### Computed band gaps for crystals of two elements

Below are 13 crystals of two elements. The columns give their band gaps. These values come from optB86b-vdW calculations in VASP. The crystal structures were relaxed beforehand with rVV10. The mean atomic mass is a property of the formula. The calculations do not produce it.

| crystal | structure | mean atomic mass (u) | band gap (eV) |
|---|---|---|---|
| FeCl2 | C2/m | 42.2 | 0.00 |
| WS2 | P6_3mc | 82.7 | 0.00 |
| MoS2 | P6_3mc | 53.4 | 0.00 |
| CoCl2 | C2/m | 43.3 | 0.23 |
| NiCl2 | R-3m | 43.2 | 0.80 |
| SnS2 | P6_3mc | 60.9 | 0.88 |
| CrI3 | R-3 | 108.2 | 0.96 |
| CrBr3 | R-3 | 72.9 | 1.25 |
| SnI2 | R-3m | 124.2 | 1.66 |
| MnCl2 | R-3m | 41.9 | 1.83 |
| AlN | P-6m2 | 20.5 | 1.92 |
| CdI2 | R-3m | 122.1 | 2.11 |
| CdCl2 | R-3m | 61.1 | 3.18 |

The mean atomic mass hardly differs between FeCl2 and MnCl2. It is 42.2 u and 41.9 u. The band gap is clearly different, at 0.00 eV and 1.83 eV. Knowing the mean atomic mass does not help to predict the band gap for these crystals. The 3 crystals that contain sulfur have a mean band gap of 0.29 eV. The remaining crystals average 1.39 eV.